Calculated formation energy and density of states near the Fermi level of crystals of space group R-3

For 6 crystals of space group R-3, the formation energy and density of states near the Fermi level were computed with LDA in GPAW, and the results appear in the table. Unlike the other columns, the mean atomic mass required no calculation beyond the formula.

| crystal | formation energy (eV/atom) | DOS within 0.2 eV of the Fermi level (states/eV per atom) | mean atomic mass (u) |
|---|---|---|---|
| FeCoC2O6 | -1.358 | 0.9 | 23.5 |
| CoNiC2O6 | -1.319 | 0.6 | 23.8 |
| MgGeSe3 | -0.529 | 0.1 | 66.8 |
| Al6Ru | -0.264 | 0.3 | 37.6 |
| Al6Cu | -0.024 | 0.4 | 32.2 |
| Al6Ag | -0.012 | 0.4 | 38.5 |

Where the mean atomic mass was higher, the density of states near the Fermi level was usually lower. Not every pair followed this tendency. Al6Ag had the higher mean atomic mass (38.5 u against 37.6 u for Al6Ru), yet its density of states near the Fermi level was higher: 0.4 states/eV per atom against 0.3 states/eV per atom. No crystal in the table exceeded the density of states near the Fermi level of FeCoC2O6, which came to 0.9 states/eV per atom, and none fell below the 0.1 states/eV per atom of MgGeSe3.